Calculated band gap, formation energy and mean nearest-neighbour distance of crystals of space group I-4m2 that contain silicon

For 10 crystals of space group I-4m2 that contain silicon we tabulate the band gap, formation energy and mean nearest-neighbour distance. These are computed results, obtained with WC using SIESTA 5.4.2. The mean atomic mass in the table is not a calculated result. It follows directly from the chemical formula.

```
crystal     mean atomic mass (u)  band gap (eV)  formation energy (eV/atom)  mean nearest-neighbour distance (Å)
InSi                        71.5          0.000                        0.37                                 2.78
GaSi                        48.9          0.000                        0.22                                 2.60
Si2Ge3Sn                    65.5          0.233                        0.06                                 2.47
TiSi                        38.0          0.000                       -0.34                                 2.50
PdPtSi                     109.9          0.000                       -0.67                                 2.47
HfSi2GeO8                   36.3          1.284                       -2.62                                 1.71
HfTiSiGeO8                  37.9          2.821                       -2.89                                 1.75
HfSiO4                      45.1          3.982                       -3.03                                 1.84
TiSiO4                      23.3          2.111                       -3.05                                 1.80
ZrHfSi2O8                   37.8          4.646                       -3.33                                 1.72
```

As a general trend, a crystal with a larger band gap tends to have a lower formation energy. The trend does not hold for Si2Ge3Sn and PdPtSi. Although the band gap of Si2Ge3Sn is larger (0.233 eV against 0.000 eV), its formation energy of 0.06 eV/atom is higher than the -0.67 eV/atom of PdPtSi. The mean band gap is 2.969 eV among the 5 crystals that contain oxygen and 0.047 eV among those that do not.